The table lists the band gaps of 8 crystals of space group R32 that contain oxygen, calculated with AM05 in SIESTA. Mean atomic mass is determined by the formula and was not calculated.

```
crystal,band gap (eV),mean atomic mass (u)
LiFe2CuO6,0.00,27.8
YScAl2O6,4.06,28.4
LiCuRu2O6,0.00,36.9
RbZn2BBr2O3,4.03,48.3
NaLiBi2O6,0.31,54.4
LiCuOs2O6,0.00,54.7
LiCuPt2O6,0.00,55.7
CdSnO3,0.25,55.8
```

Dividing the table by whether the crystals contain lithium gives 5 crystals with a mean band gap of 0.06 eV and a remainder with a mean of 2.78 eV. Knowing the mean atomic mass of a crystal in this table says little about its band gap.